# Table of lattice parameter c and volume per atom for crystals with the rutile structure

I calculated the lattice parameter c and volume per atom of 15 crystals with the rutile structure with CHGNet 0.3.0, using the chgnet package, and collected the results in the table below.

| crystal | c (Å) | volume per atom (Å³) |
|---|---|---|
| RuSe2 | 3.9448 | 20.6 |
| PdF2 | 3.6811 | 13.8 |
| RuS2 | 3.6577 | 17.4 |
| TiSe2 | 3.6498 | 23.1 |
| Hf2N | 3.3022 | 15.6 |
| MoO2 | 3.2306 | 12.2 |
| PdO2 | 3.2229 | 11.3 |
| IrO2 | 3.1980 | 11.0 |
| NiF2 | 3.1139 | 11.5 |
| MgF2 | 3.0823 | 11.3 |
| MgH2 | 2.9794 | 10.2 |
| NbO2 | 2.9276 | 12.2 |
| GeO2 | 2.9056 | 9.7 |
| TaO2 | 2.8646 | 12.0 |
| SiO2 | 2.6976 | 8.0 |

Most crystals with a larger volume per atom also come out with a larger lattice parameter c. NbO2 has a larger volume per atom than PdO2 (12.2 Å³ against 11.3 Å³), yet its lattice parameter c is smaller (2.9276 Å against 3.2229 Å). The lattice parameter c is largest for RuSe2, at 3.9448 Å, and smallest for SiO2, at 2.6976 Å. For the 7 crystals that contain oxygen, the lattice parameter c averages 3.0067 Å, against 3.4264 Å for the remaining ones.